Computed degree of spin polarisation near the Fermi level, maximum atomic spin moment and density of states near the Fermi level for crystals of four elements

We calculated the degree of spin polarisation near the Fermi level, maximum atomic spin moment and density of states near the Fermi level of 7 crystals of four elements with r2SCAN+rVV10 as implemented in VASP 6.6.1, and the table that follows reports the values obtained. The geometries entering the calculations had been obtained earlier by relaxation with LDA.

| crystal | degree of spin polarisation (%) | max. spin moment of an atom (μB) | DOS within 0.2 eV of the Fermi level (states/eV per atom) |
|---|---|---|---|
| CaVPbO4 (I4mm) | 95.59 | 1.009 | 0.23 |
| BaCaVO4 (I4mm) | 91.74 | 0.956 | 0.33 |
| SrCaVO4 (I4mm) | 87.91 | 0.933 | 0.27 |
| Fe3CoNiPd (Amm2) | 65.86 | 2.967 | 0.74 |
| MnFeCo3Pd3 (Pmmm) | 55.88 | 3.511 | 0.63 |
| MnFeCo3Ni3 (Pmmm) | 49.67 | 3.121 | 0.70 |
| Hf2NbCr2N5 (R3m) | 2.59 | 2.526 | 0.29 |

Within the table, MnFeCo3Pd3 has the largest maximum atomic spin moment, at 3.511 μB, while SrCaVO4 has the smallest, at 0.933 μB. On the whole, the density of states near the Fermi level is higher where the maximum atomic spin moment is larger, even if not every pair of crystals follows this pattern. One pair that departs from this trend is MnFeCo3Pd3 and Fe3CoNiPd. Although the maximum atomic spin moment of MnFeCo3Pd3 is larger (3.511 μB compared with 2.967 μB), its density of states near the Fermi level of 0.63 states/eV per atom is lower than the 0.74 states/eV per atom found for Fe3CoNiPd.